### Results for crystals that contain copper: Debye temperature, mean nearest-neighbour distance, longitudinal speed of sound and bulk modulus

For 11 crystals that contain copper, the Debye temperature, mean nearest-neighbour distance, longitudinal speed of sound and bulk modulus were calculated with MACE-MPA-0 using MACE. The results are collected in the following table.

```
crystal,structure,elastic Debye temperature (K),mean nearest-neighbour distance (Å),longitudinal speed of sound (km/s),bulk modulus (GPa)
Al8CoCu3,C222,415.28,2.497,6.1,111
Fe5CuSe6,R-3,270.35,2.498,3.7,55
Al8Co3NiCu3Pt,Pmm2,422.83,2.500,5.9,165
Co4CuRu,C2/m,474.92,2.506,5.9,192
Y2Fe2Ni6CuPt,P-6m2,376.73,2.513,5.3,153
ZrNi4Cu,F-43m,444.01,2.514,5.9,182
Al2CuRu,P4/mmm,507.86,2.578,6.4,161
Ti2CoCu,P4/mmm,252.82,2.605,5.0,132
Cu2AuPdSn2,P4/nmm,191.52,2.691,3.4,88
AlCuPt6,P4/mmm,281.60,2.755,4.3,218
CuAgAu4Sn6,P3m1,144.73,2.800,2.9,66
```

In general, the Debye temperature is higher where the bulk modulus is higher. The trend does not hold for all pairs. The bulk modulus of AlCuPt6 is higher than that of Al2CuRu (218 GPa against 161 GPa), but its Debye temperature is lower (281.60 K against 507.86 K). Of all crystals listed, AlCuPt6 shows the highest bulk modulus (218 GPa). At the other end of the range stands Fe5CuSe6, with 55 GPa.